## Table: distance to the site's neighbours, maximum gap near the Fermi level and change in volume per atom of carbon-doped crystals that contain germanium

Calculations with PBEsol in GPAW gave the distance to the site's neighbours, maximum gap near the Fermi level and change in volume per atom listed here. The table holds 8 carbon-doped crystals that contain germanium.

| crystal | crystal structure | defect | mean distance to neighbours (Å) | max. gap near the Fermi level (eV) | change in volume (%) |
|---|---|---|---|---|---|
| Ge2TeS | Cm | C-doped, cell of 36 atoms | 2.6969 | 0.211 | −1.5 |
| Si3Ge3N8 | Pm | C-doped, cell of 28 atoms | 1.8595 | 2.335 | 1.1 |
| Si3Ge | R3m | C-doped, +1.5% biaxial strain in the (0001) plane, cell of 28 atoms | 2.0093 | 0.300 | −2.4 |
| Ge3N4 | Fd-3m | C-doped, cell of 28 atoms | 1.9935 | 1.340 | 1.0 |
| SiGe | wurtzite | C-doped, cell of 48 atoms | 1.9956 | 0.255 | −2.9 |
| GeTe | Cm | C-doped, −1.5% biaxial strain in the (11-20) plane, cell of 32 atoms | 2.8612 | 0.245 | −1.0 |
| Si5Ge3 | R3m | C-doped, cell of 48 atoms | 2.0673 | 0.292 | −2.5 |
| Si2GeN4 | R3m | C-doped, cell of 28 atoms | 1.9296 | 1.507 | 1.0 |

There is a tendency here. A larger maximum gap near the Fermi level mostly means a smaller distance to the site's neighbours. The tendency does not hold for C-doped Si3Ge and C-doped SiGe. The maximum gap near the Fermi level is 0.300 eV for C-doped Si3Ge and 0.255 eV for C-doped SiGe. The distance to the site's neighbours is 2.0093 Å for C-doped Si3Ge and 1.9956 Å for C-doped SiGe, so larger for C-doped Si3Ge.

For the 3 crystals that contain nitrogen, the mean maximum gap near the Fermi level comes to 1.727 eV. For all other crystals, it comes to 0.261 eV. C-doped Si3Ge3N8 has the largest maximum gap near the Fermi level, at 2.335 eV. C-doped Ge2TeS has the smallest, at 0.211 eV.